Sheets that contain iodine: calculated minimum direct gap, ionisation energy and electron affinity

Below are 6 sheets that contain iodine. Their minimum direct gap, ionisation energy and electron affinity come from PBE+D3 calculations carried out in Quantum ESPRESSO. A relaxation with PBE+D3(BJ) preceded these calculations and fixed the structures.

\begin{tabular}{lrrrr}
\hline
crystal & form & minimum direct gap (eV) & ionisation energy (eV) & electron affinity (eV) \\
\hline
LaIO & 2 layers & 3.34 & 6.46 & 3.12 \\
MgPb3I8 & 2 layers & 2.58 & 6.10 & 3.57 \\
BiSbI6 & 2 layers & 2.25 & 6.13 & 3.92 \\
BiI3 & 2 layers & 2.47 & 6.38 & 3.93 \\
CdI2 & 3 layers & 2.45 & 6.23 & 3.95 \\
CdGeI4 & 3 layers & 2.33 & 5.82 & 3.97 \\
\hline
\end{tabular}

- Crystals with a larger minimum direct gap mostly have a smaller electron affinity.
- The tendency does not hold for CdI2 and BiSbI6. Although CdI2 has the larger minimum direct gap, 2.45 eV compared with 2.25 eV, its electron affinity of 3.95 eV is larger than the 3.92 eV of BiSbI6.
- Among these crystals, BiSbI6 has the smallest minimum direct gap, 2.25 eV, while that of LaIO is largest, 3.34 eV.